We calculated the density and volume per atom of 19 crystals of two elements with SevenNet-0 in SevenNet 0.13.0. The table collects the results.

| crystal | structure | density (g/cm³) | volume per atom (Å³) |
|---|---|---|---|
| Rb3Bi | Fm-3m | 4.1 | 47.1 |
| YAs | rock salt | 5.5 | 25.0 |
| In2Ir | Fddd | 11.3 | 20.6 |
| Ga2Au | antifluorite | 9.3 | 20.0 |
| NiI | rock salt | 7.9 | 19.6 |
| ZrRu | CsCl type | 9.0 | 17.7 |
| Al3Ag | P-3m1 | 4.7 | 16.7 |
| HfNi | Cmcm | 12.1 | 16.3 |
| TeO2 | P4_12_12 | 5.6 | 15.8 |
| FePd | P4/mmm | 9.8 | 13.8 |
| Co3Pd2 | R-3m | 9.9 | 13.0 |
| Mn3Ga | P6_3/mmc | 8.1 | 12.0 |
| FeCo | C2/m | 8.3 | 11.5 |
| GaNi3 | Cu3Au type | 8.9 | 11.4 |
| FeNi | Imma | 8.4 | 11.3 |
| Fe3Co2 | R-3m | 8.4 | 11.3 |
| Nb5B6 | Cmmm | 7.3 | 10.9 |
| Ta5B6 | Cmmm | 13.5 | 10.8 |
| Si3N4 | P31c | 3.1 | 10.7 |

In the table, the largest volume per atom belongs to Rb3Bi (47.1 Å³) and the smallest volume per atom to Si3N4 (10.7 Å³). The density and the volume per atom show no clear relation in this table. Density is the mean atomic mass divided by the volume per atom. With mass in u and volume in Å³, multiplying by 1.6605 gives g/cm³.